Results for crystals of space group I4/mmm: volume per atom and formation energy

The table lists 9 crystals of space group I4/mmm with their volume per atom and formation energy. We calculated these values with SevenNet-0, using SevenNet. The mean atomic mass column requires no calculation. The formula alone determines it.

```
crystal     mean atomic mass (u)  volume per atom (Å³)  formation energy (eV/atom)
TiAl2Ni                     40.1                  14.2                      -0.346
Na5Br4F                     45.4                  26.9                      -1.765
ScAl2GaAs4                  58.5                  19.6                      -0.475
Ba4CaO5                     66.9                  20.7                      -2.584
EuAl2Ga2                    69.1                  20.4                      -0.421
RbAgO                       69.8                  25.9                      -0.802
TlCu2S2                     79.1                  19.4                      -0.256
Ce2BiO2                    104.2                  21.3                      -2.632
Co2Au                      104.9                  13.5                       0.232
```

We observe an inverse trend between the formation energy and the volume per atom. Exceptions may occur. The trend does not hold for Na5Br4F and Ce2BiO2. Na5Br4F has a formation energy of -1.765 eV/atom, which is higher than the -2.632 eV/atom of Ce2BiO2. Its volume per atom of 26.9 Å³ is still larger than the 21.3 Å³ of Ce2BiO2.

RbAgO and Ba4CaO5 form one more exception. The higher formation energy belongs to RbAgO (-0.802 eV/atom, compared with -2.584 eV/atom for Ba4CaO5). The volume per atom of RbAgO, at 25.9 Å³, is larger than the 20.7 Å³ found for Ba4CaO5. Na5Br4F has the largest volume per atom in the table, at 26.9 Å³. Co2Au has the smallest, at 13.5 Å³.